The Drude plasma energy, bulk modulus and minimum optical phonon frequency of crystals that contain copper

Here we collect 16 crystals that contain copper and list their Drude plasma energy, bulk modulus and minimum optical phonon frequency. All values were calculated with r2SCAN, using the unnamed code.

```
crystal                Drude plasma energy (eV)  bulk modulus (GPa)  min. optical phonon at Γ (cm⁻¹)
AlCuPt (P3m1)                               7.1                 167                            84.26
In2CuAu (P-3m1)                             8.2                  85                            91.66
AlCuAg (P3m1)                               7.8                 116                            79.20
AlCu2Ru (P-3m1)                             5.8                 179                            93.76
NiCu (P4/mmm)                               6.1                 198                           196.70
CuAgIrRu (P4mm)                             5.0                 200                            92.21
AlCuPt2 (I-4m2)                             6.0                 209                           113.02
GaCuAg (P3m1)                               8.6                 106                            66.90
Al2CoCu (Heusler)                           6.3                 166                           165.41
AlCu2Pt (P-3m1)                             6.6                 170                            72.01
AlCu (P4/mmm)                               7.7                 129                           247.71
NiCuSn (P3m1)                               6.5                 104                           104.31
AlCuRu2 (I-4m2)                             4.1                 225                           148.71
TaCuW2 (P4mm)                               3.6                 251                           116.49
AlCuAu2 (I-4m2)                             6.7                 154                            79.24
InCuAg (half-Heusler)                       8.8                  81                           112.98
```

Of all the crystals listed, InCuAg has the highest Drude plasma energy (8.8 eV) and TaCuW2 the lowest (3.6 eV). Compare Drude plasma energy and bulk modulus and you find that the higher the Drude plasma energy, the lower the bulk modulus, in most but not all cases. The tendency does not hold everywhere. Take AlCuPt and NiCuSn: AlCuPt has the higher Drude plasma energy, 7.1 eV against 6.5 eV, but its bulk modulus of 167 GPa is higher than the 104 GPa of NiCuSn. The 3 crystals that contain ruthenium have a mean Drude plasma energy of 5.0 eV. For the others the mean is 6.9 eV.